The table lists the defect formation energy and outward shift of the neighbours of 10 point defects in crystals that contain molybdenum, calculated with PBEsol in Quantum ESPRESSO 7.5.

```
crystal,crystal structure,defect,defect formation energy (eV),mean outward shift of neighbours (Å)
TaNbMo2,I4/mmm,"Mo-on-Ta antisite, −3% biaxial strain in the (001) plane, cell of 32 atoms",0.1,-0.023
ReMo3,P4/mmm,"Mo vacancy (next to 8 Mo), cell of 31 atoms",2.4,-0.021
HfMo2,cubic Laves,"Mo-on-Hf antisite, cell of 24 atoms",1.1,-0.015
TiMo,CsCl type,"Mo vacancy, cell of 31 atoms",2.0,-0.011
ZrHfMo2Si2,Pmc2_1,"Hf-on-Zr antisite, cell of 24 atoms",0.1,-0.005
Nb2Mo2CN3,P3m1,"C-on-N antisite (site 2 of 3), cell of 32 atoms",1.5,-0.001
TiMo7N8,P3m1,"N vacancy (site 2 of 4), cell of 31 atoms",2.2,0.041
MoP,WC type,"Mo-on-P antisite, +2.4% biaxial strain in the (0001) plane, cell of 36 atoms",6.0,0.116
SrMoSnO6,P312,"O vacancy, cell of 26 atoms",3.8,0.258
WMoO6,P4mm,"O vacancy (next to 1 W), cell of 31 atoms",3.3,0.436
```

Crystals with a higher defect formation energy mostly have a larger outward shift of the neighbours. Compare the Mo vacancy in ReMo3 and the Hf-on-Zr antisite in ZrHfMo2Si2: the Mo vacancy in ReMo3 has the higher defect formation energy (2.4 eV, 0.1 eV), but the smaller outward shift of the neighbours (-0.021 Å, -0.005 Å). Another exception follows from the Mo-on-P antisite in MoP and the O vacancy in WMoO6. Although the Mo-on-P antisite in MoP has a higher defect formation energy (6.0 eV, against 3.3 eV for the O vacancy in WMoO6), its outward shift of the neighbours is smaller: 0.116 Å against 0.436 Å.

All defects are neutral. Their energies refer to atoms exchanged with the pure elements.